Below you will find mean nearest-neighbour distance, maximum atomic spin moment and density of 19 crystals that contain vanadium. The numbers come from rev-vdW-DF2 calculations run in VASP 6.6.1. The mean atomic mass column is worked out from the formula and is not an output of the calculations.

```
crystal     structure  mean nearest-neighbour distance (Å)  max. spin moment of an atom (μB)  mean atomic mass (u)  density (g/cm³)
VWS4            P-6m2                                 2.38                               0.7                 60.50            5.736
V3MoTe2Se6         Pm                                 2.53                               0.8                 81.48            6.332
HfVSnSe6         P3m1                                 2.64                               1.3                 91.33            6.394
VWMo2Te8         P3m1                                 2.72                               0.8                120.62            7.910
VMoTe4          P-6m2                                 2.72                               0.9                109.55            7.225
VReTe2S2        P-6m2                                 2.55                               0.8                 92.75            7.224
VAgP2Se6           C2                                 2.33                               1.9                 69.46            4.965
ZrVSnS6          P3m1                                 2.51                               1.1                 50.36            4.008
VSnSe2S2         P3m1                                 2.53                               1.2                 65.29            4.975
VInP2Cl2           Pm                                 2.44                               1.8                 49.77            3.941
VTe2           P6_3mc                                 2.69                               0.8                102.05            6.737
HfVSe3S          P3m1                                 2.56                               1.2                 83.07            6.369
NbVSe2S2        P-3m1                                 2.48                               0.5                 60.99            5.259
VGe2Bi            R3m                                 2.63                               1.2                101.30            7.777
V2Te3Se          P3m1                                 2.63                               0.9                 93.94            6.517
NbVTe2Se2       P-6m2                                 2.65                               0.8                 92.83            6.579
VCrTe2Se2       P-6m2                                 2.57                               0.8                 86.01            6.584
VMo3SeS7         P3m1                                 2.41                               0.7                 53.52            4.946
ZrVSe4          P-6m2                                 2.61                               1.0                 76.34            5.606
```

In most cases a higher mean atomic mass goes along with a larger mean nearest-neighbour distance. VAgP2Se6 and ZrVSnS6 are a case where it does not hold. VAgP2Se6 has 69.46 u for mean atomic mass and ZrVSnS6 has 50.36 u, yet the mean nearest-neighbour distance of VAgP2Se6 is smaller, at 2.33 Å against 2.51 Å.